The table contains 7 crystals with the Heusler structure that contain tin together with their formation energy, lattice parameter a and Young's modulus, which were calculated with PBEsol in GPAW.

```
crystal  formation energy (eV/atom)  a (Å)  Young's modulus (GPa)
LiPd2Sn                      −0.661   6.26                  70.75
TiCo2Sn                      −0.426   6.01                 222.01
Li2CdSn                      −0.337   6.62                  50.06
Li2AgSn                      −0.313   6.43                  50.07
MgNi2Sn                      −0.306   6.09                 141.56
LiAg2Sn                      −0.255   6.55                  59.50
FeRu2Sn                       0.004   6.15                 252.78
```

At the top end, the Young's modulus of FeRu2Sn was 252.78 GPa. At the bottom end was Li2CdSn, with a Young's modulus of 50.06 GPa. Crystals with a larger lattice parameter a tended to have a lower Young's modulus. The trend was broken by LiAg2Sn and Li2AgSn: although the lattice parameter a of LiAg2Sn (6.55 Å) was larger than that of Li2AgSn (6.43 Å), its Young's modulus (59.50 GPa) was higher than that of Li2AgSn (50.07 GPa). The mean Young's modulus was 57.59 GPa for the 4 crystals that contain lithium and 205.45 GPa for the remaining ones.